The values in the following table, the effective hole mass and band gap of 13 crystals of four elements, were obtained from revPBE calculations in GPAW 26.7.0. The calculations use crystal structures that had already been relaxed with another method, PBEsol. The mean atomic mass listed here follows from the formula and is not an outcome of the calculations.

```
crystal      structure  mean atomic mass (u)  hole mass (mₑ)  band gap (eV)
SrCaTi2O6         P4mm                  31.9             1.4          1.934
Zr2TiSiO8        I-4m2                  32.2             3.8          3.514
ZrTi3S4O4           Cm                  35.6             2.3          1.070
ZrTi3S7O            Cm                  39.6             1.3          0.482
Cs2MnH3F3         Fmm2                  42.3             3.0          1.831
B4SbAs2P         P-42m                  43.2             0.2          0.904
SrTi2PbO6         P4mm                  48.7             1.5          1.964
BaCaCu4O4        I-4m2                  49.6             3.5          1.572
AlGa10SbP12         P1                  50.7             0.9          0.370
Ga6SbAsP4           Pm                  61.6             0.2          0.611
AlGaSbP           Pmm2                  62.4             0.2          0.383
Ga5InAs3P3          Cm                  65.1             0.2          0.832
Ga4In2As3P3         Cm                  68.9             0.2          0.677
```

Averaged over the 6 crystals that contain phosphorus, the effective hole mass comes to 0.3 mₑ. For the remaining crystals the mean is 2.4 mₑ. On the whole, the band gap is larger where the effective hole mass is larger, although the rule is not strict. ZrTi3S7O and B4SbAs2P provide a counterexample. The effective hole mass of ZrTi3S7O is larger (1.3 mₑ against 0.2 mₑ), but the band gap of ZrTi3S7O is smaller (0.482 eV against 0.904 eV).